## Calculated values of densities across crystals that contain chlorine

What follows is a table of densities for 20 crystals that contain chlorine, computed with Quantum ESPRESSO 7.5 at the PBE level. The mean atomic mass in the table is not a result of the calculations but follows directly from the chemical formula.

```
crystal               mean atomic mass (u)  density (g/cm³)
Li2HCl (P4/mmm)                       12.6              1.5
Li4Cl3F (Pm-3m)                       19.1              2.1
LiNiClO6 (P312)                       21.9              3.7
NiH4BrClO2 (Cm)                       23.3              2.8
CaClF (P6_3/mmc)                      31.5              2.8
CaCdH2Cl2O2 (P3m1)                    32.2              3.3
K3BrCl2 (P-6m2)                       44.7              2.2
CaPdCl6 (R-3)                         44.9              2.9
CsK3Cl4 (Pm-3m)                       49.0              2.3
Rb2SnCl6 (Fm-3m)                      55.8              2.9
Cs2LiLaCl6 (Fm-3m)                    62.4              3.3
Rb3BrCl2 (P-3m1)                      67.9              3.3
Cs2LaAgCl6 (Fm-3m)                    72.5              3.5
PbClF (half-Heusler)                  87.2              6.0
HgCl2 (I-42d)                         90.5              4.1
Pb2ClOF (Cmme)                        97.0              7.3
Cs6IClO2 (P-6m2)                      99.2              4.0
CsSnI2Cl (Pmmm)                      108.2              4.1
CsPbI2Cl (P4/mmm)                    125.9              4.4
Hg2BiCl (R3m)                        161.4              7.0
```

In general, the mean atomic mass follows the density: where the density is higher, the mean atomic mass is usually higher too. An example that runs the other way is LiNiClO6, whose density of 3.7 g/cm³ is higher than the 2.3 g/cm³ of CsK3Cl4, while its mean atomic mass, 21.9 u, is lower than the 49.0 u found for CsK3Cl4. Although the atoms of CsK3Cl4 are heavier on average than those of LiNiClO6, CsK3Cl4 has the lower density. Density is the mean atomic mass divided by the volume per atom, and the volume per atom of CsK3Cl4, 35.856 Å³, is larger than the 9.958 Å³ of LiNiClO6, which is enough to explain the result. Another case of this kind involves PbClF and Cs6IClO2. With 6.0 g/cm³, the density of PbClF is higher than the 4.0 g/cm³ found for Cs6IClO2, and yet the mean atomic mass of PbClF (87.2 u) is lower than that of Cs6IClO2 (99.2 u). The atoms of Cs6IClO2 occupy more room than those of PbClF, at 41.234 Å³ against 24.109 Å³ per atom. This is the entire reason why Cs6IClO2 is the less dense crystal even though its atoms are heavier, because density is the mean atomic mass divided by the volume per atom. Of all entries, Pb2ClOF has the highest density, at 7.3 g/cm³, while Li2HCl has the lowest density, at 1.5 g/cm³. For the 3 crystals that contain lead, the mean density comes to 5.9 g/cm³, against 3.3 g/cm³ for the other entries.